### Volume per atom, formation energy and lattice parameter c in a set of crystals of space group Fmmm that contain selenium

The following table gives the volume per atom, formation energy and lattice parameter c for 11 crystals of space group Fmmm that contain selenium. The values are results of MACE-MPA-0 calculations run in MACE. Unlike the other columns, the mean atomic mass is derived from the formula alone and not from the calculations.

| crystal | mean atomic mass (u) | volume per atom (Å³) | formation energy (eV/atom) | c (Å) |
|---|---|---|---|---|
| In2TeSe | 109.05 | 32.01 | −0.38 | 12.0780 |
| Cs2Pt3Se4 | 129.66 | 31.27 | −0.74 | 14.9775 |
| GaTlTeSe | 120.17 | 30.70 | −0.48 | 12.0592 |
| Cs2Pd2PtSe4 | 109.96 | 30.56 | −0.76 | 14.7601 |
| Cs2Pd3Se4 | 100.11 | 30.15 | −0.76 | 14.6572 |
| GaInTeSe | 97.78 | 29.57 | −0.41 | 11.8681 |
| Ga2TeSe | 86.50 | 26.68 | −0.35 | 11.4960 |
| Al2TeSe | 65.13 | 26.55 | −0.29 | 11.7958 |
| TeSe3 | 91.13 | 25.65 | 0.12 | 12.0270 |
| GaAgTeSe | 96.04 | 25.12 | −0.20 | 11.9860 |
| Pd2SeO | 76.95 | 16.82 | −0.29 | 12.7485 |

As a rule, though not without exceptions, a larger lattice parameter c is accompanied by a higher mean atomic mass. A counterexample is provided by Pd2SeO and GaInTeSe. The former has the larger lattice parameter c, 12.7485 Å as opposed to 11.8681 Å, but the lower mean atomic mass, 76.95 u as opposed to 97.78 u. The crystals GaTlTeSe and TeSe3 have nearly the same lattice parameter c (12.0592 Å and 12.0270 Å) but clearly different values of mean atomic mass (120.17 u and 91.13 u).